The following table gives calculated values of band gap and volume per atom for 10 crystals of space group C222 that contain selenium. All calculations used PBE and were run in VASP 6.6.1.

<table>
<tr><th>crystal</th><th>band gap (eV)</th><th>volume per atom (Å³)</th></tr>
<tr><td>Hg6Te4SeS</td><td>0.000</td><td>34.1</td></tr>
<tr><td>Cd6Te4SeS</td><td>0.473</td><td>33.3</td></tr>
<tr><td>Hg3Te2Se</td><td>0.000</td><td>31.0</td></tr>
<tr><td>Cd3Te2Se</td><td>0.000</td><td>30.3</td></tr>
<tr><td>ScGe2Sb3Te4Se4</td><td>0.000</td><td>29.4</td></tr>
<tr><td>Mg3Te2Se</td><td>1.152</td><td>28.1</td></tr>
<tr><td>Zn6Te4SeS</td><td>0.949</td><td>26.8</td></tr>
<tr><td>Ga3Ge2BiSe8</td><td>0.000</td><td>24.4</td></tr>
<tr><td>Fe2SeS</td><td>0.000</td><td>18.9</td></tr>
<tr><td>Ti8SeC2S</td><td>0.000</td><td>16.1</td></tr>
</table>

Knowing the volume per atom of a crystal in this table says little about its band gap. The series Zn6Te4SeS 26.8 Å³, Cd6Te4SeS 33.3 Å³, Hg6Te4SeS 34.1 Å³ varies only one element down a group of the periodic table. The volume per atom rises at every step.